For 17 crystals that contain sulfur, band gap and effective electron mass were computed with PBE, using VASP, and are collected below.

```
crystal        structure  band gap (eV)  electron mass (mₑ)
Zn8Te3Se4S          P3m1          0.318                0.09
Cd5Te2SeS2         I-4m2          0.399                0.06
Pb2SeS             Fd-3m          0.447                0.14
Cd8Te6SeS           Pmm2          0.457                0.05
Zn2CdHg2S5          Imm2          0.553                0.08
Ga4Ag4TeSeS6          P1          0.681                0.11
Cd2PbSe2S          I-4m2          1.047                0.28
CdHg3Sb4S8Cl4         Pm          1.145                0.36
Ba2ZnS3              P-6          1.218                0.57
CdPbS2              P3m1          1.261                0.42
Mg3Cd3Se4S2           Cm          1.488                0.15
Na3AsS4          P-42_1c          1.514                0.63
SiGeS4              P2_1          1.859                1.27
Zn3Be3Se2S4           Cm          2.855                0.22
Sr2Al3InS8            Pm          3.047                1.29
CdSO4             Pmn2_1          3.055                0.43
BeSO4                I-4          6.929                0.62
```

Of all entries, BeSO4 comes out with the largest band gap (6.929 eV) and Zn8Te3Se4S with the smallest band gap (0.318 eV). There is a general tendency for a larger band gap to come with a larger effective electron mass. Not every pair follows the tendency. The band gap of Zn3Be3Se2S4 is larger than that of Ba2ZnS3 (2.855 eV versus 1.218 eV), while its effective electron mass of 0.22 mₑ is smaller than the 0.57 mₑ of Ba2ZnS3.

Calculations of this type leave open whether all these crystals can be made, and a number of them exist only on paper.